For 18 crystals that contain bismuth, the density, volume per atom and Fermi velocity were calculated with LDA, using VASP. The table collects the results.

```
crystal	structure	density (g/cm³)	volume per atom (Å³)	mean Fermi velocity (×10⁵ m/s)
BiSb	zinc blende	6.5	42.53	5.78
BiSb	wurtzite	7.0	39.22	3.12
CdSiBi2	P3m1	7.1	32.67	4.33
LiPbBi	half-Heusler	7.5	31.36	5.25
BeGeBi2	R3m	7.7	26.87	6.68
BiI	rock salt	7.9	35.39	10.94
Li2AgBi	Heusler	8.0	17.17	7.61
MgZrBi2	R-3m	8.4	26.34	4.90
SmBi	rock salt	9.3	32.13	0.72
Li2AuBi	Heusler	10.3	16.86	10.98
PbBi	R-3m	10.7	32.20	13.59
MnBi	NiAs type	10.8	20.36	3.17
CdPbBi2	P-4m2	10.8	28.43	6.27
CuBi	R-3m	11.0	20.54	12.31
TiCo2Bi	Heusler	11.2	13.86	1.59
InIrBi	half-Heusler	12.8	22.36	7.00
Ni2AuBi	F-43m	13.8	15.71	3.94
PtBi	NiAs type	15.1	22.25	9.11
```

The density does not follow the Fermi velocity in any clear way within this set. The highest Fermi velocity belongs to PbBi (13.59 ×10⁵ m/s), the lowest Fermi velocity to SmBi (0.72 ×10⁵ m/s).